**Lattice parameter a, density and maximum atomic spin moment calculated for crystals of the Cu3Au type**

Calculations with PBE in SIESTA 5.4.2 give the lattice parameter a, density and maximum atomic spin moment of the 7 crystals of the Cu3Au type listed in the table below. Unlike the other columns, the mean atomic mass is not calculated but follows from the formula alone.

| crystal | a (Å) | mean atomic mass (u) | density (g/cm³) | max. spin moment of an atom (μB) |
|---|---|---|---|---|
| MnPd3 | 3.92 | 93.5 | 10.316 | 3.9 |
| FeIr3 | 3.83 | 158.1 | 18.712 | 2.9 |
| Fe3Pd | 3.73 | 68.5 | 8.764 | 2.8 |
| Co3Ir | 3.63 | 92.3 | 12.824 | 1.7 |
| CoCu3 | 3.61 | 62.4 | 8.834 | 1.4 |
| Co3W | 3.60 | 90.2 | 12.885 | 0.3 |
| GaNi3 | 3.59 | 61.5 | 8.791 | 0.2 |

Ranking the crystals by lattice parameter a gives the same list as ranking them by maximum atomic spin moment, entry for entry. The largest maximum atomic spin moment in the table belongs to MnPd3 (3.9 μB), the smallest to GaNi3 (0.2 μB). The 3 crystals that contain cobalt have a mean maximum atomic spin moment of 1.1 μB, the others one of 2.4 μB.